For 8 crystals that contain aluminium, the mean nearest-neighbour distance and band gap were calculated with BLYP+D3(BJ) in SIESTA and collected in the table below. As is usual with BLYP+D3(BJ), the calculated band gaps were expected to be smaller than measured values.

```
crystal               mean nearest-neighbour distance (Å)  band gap (eV)
AlGa3TlN5 (R3m)                                      1.97            0.0
AlInBiAs (Pmm2)                                      2.62            0.0
Al2In2BiSbAs2 (Pmm2)                                 2.60            0.0
AlIn3AsP3 (Aem2)                                     2.46            0.9
AlSe (P6_3mc)                                        2.47            1.1
AlP (zinc blende)                                    2.37            1.8
AlGa5N6 (Cm)                                         1.94            2.2
Al2O3 (R-3c)                                         1.86            6.2
```

A larger band gap mostly went together with a smaller mean nearest-neighbour distance. Compared with AlGa3TlN5, AlSe had a larger band gap, 1.1 eV against 0.0 eV, but a larger mean nearest-neighbour distance, 2.47 Å against 1.97 Å, contrary to the tendency. Averaged over the 3 crystals that contain indium, the band gap was 0.3 eV, and over the rest 2.3 eV.